Distance to the site's neighbours and change in volume per atom for a set of point defects in crystals that contain tellurium

For 12 point defects in crystals that contain tellurium, we collect here the distance to the site's neighbours and change in volume per atom as obtained from PBE+D4 calculations carried out in CP2K 2026.2.

```
crystal     crystal structure                      defect  mean distance to neighbours (Å)  change in volume (%)
Cd4TeS3                 P-43m  As-doped, cell of 32 atoms                            2.611                  0.58
BiSbTe3                  R-3m                     5.56% P                            2.669                 −2.05
BiSb3Te6                  R3m                     5.56% P                            2.673                 −2.05
ZnHgTeS                   R3m  Bi-doped, cell of 28 atoms                            2.706                  0.68
Cd3Hg2Te5                 R3m                    16.7% Ga                            2.728                 −0.58
Zn2TeSe                    Pm   I-doped, cell of 24 atoms                            2.837                  2.39
Cd5Te4Se                  R3m                      25% Sb                            2.844                 −0.41
Bi4Te3                   R-3m                     16.7% P                            2.946                 −5.07
Bi2Te3                   R-3m  Cl-doped, cell of 35 atoms                            3.026                 −0.13
AlCd2AgTe4               Pmm2   I-doped, cell of 32 atoms                            3.054                  1.31
Te4Se5                     P1                       25% I                            3.130                  3.50
BiTe                    P-3m1                    5.56% Se                            3.150                 −0.62
```

Within this table, the change in volume per atom and the distance to the site's neighbours show no clear relation to each other. Among these crystals, Te4Se5 with 25% I has the largest change in volume per atom, at 3.50 %, while Bi4Te3 with 16.7% P has the smallest, at −5.07 %.